For 16 films that contain tin we give the surface energy and mean nearest-neighbour distance. All values were computed with PET-MAD-S 1.6 using UPET 0.3.1.

```
crystal            crystal structure    film  surface energy (J/m²)  mean nearest-neighbour distance (Å)
Cs2SnI6(111)                   Fm-3m   6.7 Å                  0.073                                3.122
SnTe(001)                  rock salt  18.9 Å                  0.174                                2.986
GeSn4Te4Se(11-20)                R3m   8.7 Å                  0.215                                2.865
InAuSn(110)                     I4mm   9.3 Å                  0.387                                2.812
AuSn4(100)                      Ccce  13.1 Å                  0.506                                2.796
SnPb4Se5(11-20)                 R-3m   6.6 Å                  0.535                                2.793
Au9HgSn2(100)                     C2  13.2 Å                  0.546                                2.813
Mg2Sn(10-10)                   P-62m  19.4 Å                  0.552                                3.063
CuAu2Sn3(10-10)                P-3m1   7.4 Å                  0.733                                2.669
CuAg2Sn(010)                  P2_1/m   6.9 Å                  0.822                                2.721
Cu2AgSn(100)                    Pmmn   8.8 Å                  0.864                                2.621
MgCuSn(110)             half-Heusler   8.8 Å                  1.061                                2.629
Si3GeSnC3(11-20)                P3m1   6.7 Å                  1.081                                1.927
NbSn2(010)                      Fddd   9.9 Å                  1.198                                2.819
Rh2IrSn(100)                  I4/mmm   4.0 Å                  1.702                                2.626
Si2SnC3(100)                    Imm2   8.1 Å                  2.442                                1.882
```

On the whole, the mean nearest-neighbour distance is smaller where the surface energy is higher. Compare NbSn2(010) with CuAu2Sn3(10-10): the surface energy is 1.198 J/m² and 0.733 J/m² respectively, so NbSn2(010) has the higher surface energy, yet its mean nearest-neighbour distance is larger (2.819 Å against 2.669 Å). Si2SnC3(100) has the highest surface energy in the table (2.442 J/m²) and Cs2SnI6(111) the lowest (0.073 J/m²). A similar surface energy need not mean a similar mean nearest-neighbour distance: MgCuSn(110) and Si3GeSnC3(11-20) have surface energies of 1.061 J/m² and 1.081 J/m² but mean nearest-neighbour distances of 2.629 Å and 1.927 Å.